### Calculated minimum optical phonon frequency, bulk modulus and shear modulus of crystals of space group C2/m

The table lists the minimum optical phonon frequency, bulk modulus and shear modulus of 12 crystals of space group C2/m, calculated with PET-OMat-S in UPET.

\begin{tabular}{lrrr}
\hline
crystal & min. optical phonon at Γ (cm⁻¹) & bulk modulus (GPa) & shear modulus (GPa) \\
\hline
ScAlSb2O6 & -306 & 117.0 & 68.8 \\
Sn3Se2S & -51 & 49.9 & 22.6 \\
RbKDy2S4 & 70 & 43.0 & 27.1 \\
Ir3RuSi8 & 71 & 181.8 & 46.1 \\
Ni5Se8 & 85 & 66.1 & 32.7 \\
CaHfNi4Si4 & 101 & 140.6 & 63.0 \\
CeYCo4Si4 & 111 & 138.9 & 88.7 \\
CaTiMn4Si4 & 117 & 129.2 & 61.2 \\
TaAsP & 117 & 129.4 & 76.9 \\
Nb5V2 & 121 & 168.5 & 16.2 \\
TaW4 & 129 & 273.5 & 113.5 \\
NbReSi4 & 155 & 203.2 & 158.6 \\
\hline
\end{tabular}

Crystals with a higher minimum optical phonon frequency tend to have a higher bulk modulus as well, though not without exception. CaTiMn4Si4 and Ir3RuSi8 go against this tendency: CaTiMn4Si4 has the higher minimum optical phonon frequency of the two (117 cm⁻¹ against 71 cm⁻¹), yet its bulk modulus, 129.2 GPa, is lower than that of Ir3RuSi8, 181.8 GPa. With 155 cm⁻¹, NbReSi4 has the highest minimum optical phonon frequency of all, while the minimum optical phonon frequency of ScAlSb2O6, −306 cm⁻¹, is the lowest in the table.

Frequencies listed with a minus sign are imaginary. A structure with an imaginary mode is not stable in this form. Whether every one of these crystals can actually be made is not settled by such calculations. Some are known only on paper.